Here we report calculated defect formation energy, outward shift of the neighbours and maximum shift of a host atom for 7 point defects in crystals that contain potassium. All values come from MACE-MPA-0+D3(BJ) calculations run in MACE.

```
crystal    crystal structure                                            defect  defect formation energy (eV)  mean outward shift of neighbours (Å)  max. shift of a host atom (Å)
KNaBr2F8                I422                      Br vacancy, cell of 23 atoms                         4.052                                 0.881                           1.87
K3Ta2NbO9              P-3m1                      Ta vacancy, cell of 29 atoms                        17.029                                 0.126                           0.20
KLaTi2O6                Amm2                      Ti vacancy, cell of 39 atoms                        14.412                                 0.075                           0.32
RbKIBr                P4/mmm                      Rb vacancy, cell of 31 atoms                         3.513                                 0.073                           0.14
Rb2KTaO8               I-42m                      Rb vacancy, cell of 23 atoms                         3.849                                 0.023                           0.17
K2Se3                 Cmc2_1        Se vacancy (5-fold site), cell of 29 atoms                        −0.590                                −0.572                           0.70
KNa5S6                  Amm2  Na-on-S antisite (site 1 of 2), cell of 36 atoms                         0.109                                −1.501                           1.50
```

Broadly, where the defect formation energy is higher, the outward shift of the neighbours is larger too. Compare the Ta vacancy in K3Ta2NbO9 and the Br vacancy in KNaBr2F8. The Ta vacancy in K3Ta2NbO9 has the higher defect formation energy, 17.029 eV against 4.052 eV, yet the outward shift of the neighbours of the Ta vacancy in K3Ta2NbO9, at 0.126 Å, is smaller than the 0.881 Å of the Br vacancy in KNaBr2F8. The 3 crystals that contain oxygen have a mean defect formation energy of 11.763 eV, compared with 1.771 eV for the rest. Looking at the defect formation energy, the largest value belongs to the Ta vacancy in K3Ta2NbO9 (17.029 eV) and the smallest to the Se vacancy in K2Se3 (−0.590 eV).